### Calculated mean nearest-neighbour distance, density and band gap of crystals that contain tellurium

For this exercise I calculated the mean nearest-neighbour distance, density and band gap of 10 crystals that contain tellurium with r2SCAN, running the unnamed code, and collected the results in the table below. The formula alone fixes the mean atomic mass, so this column does not depend on the calculations.

\begin{tabular}{lrrrrr}
\hline
crystal & structure & mean nearest-neighbour distance (Å) & density (g/cm³) & mean atomic mass (u) & band gap (eV) \\
\hline
In2CdTe4 & I-4 & 2.821 & 5.56 & 121.8 & 1.353 \\
CdTe & NiAs type & 3.053 & 7.00 & 120.0 & 0.000 \\
PdTe & P4\_2/m & 2.619 & 7.94 & 117.0 & 0.000 \\
ZnHg2TeS2 & Imm2 & 2.465 & 6.85 & 109.7 & 0.187 \\
ZnCdTe2 & Pmn2\_1 & 2.695 & 5.66 & 108.2 & 1.367 \\
BiSbTe2O2 & Cmmm & 2.446 & 7.17 & 103.0 & 0.000 \\
Zn2Hg2TeS3 & P3m1 & 2.458 & 6.34 & 94.5 & 0.000 \\
Mg2AlCuTe4 & I-42m & 2.666 & 4.42 & 81.2 & 1.940 \\
MgCd2TeO6 & Fm-3m & 2.071 & 6.73 & 47.3 & 0.639 \\
Co3TeO6 & R3 & 1.969 & 6.23 & 40.0 & 0.744 \\
\hline
\end{tabular}

The mean nearest-neighbour distance ranges from 1.969 Å for Co3TeO6 up to 3.053 Å for CdTe. Crystals with a higher mean atomic mass mostly have a larger mean nearest-neighbour distance as well. Compare PdTe with ZnCdTe2: with mean atomic mass values of 117.0 u and 108.2 u, the mean atomic mass of PdTe is higher. Its mean nearest-neighbour distance, however, is smaller, at 2.619 Å against 2.695 Å. ZnHg2TeS2 and Mg2AlCuTe4 do not follow the tendency either: ZnHg2TeS2 has the higher mean atomic mass (109.7 u against 81.2 u), yet its mean nearest-neighbour distance is smaller (2.465 Å against 2.666 Å).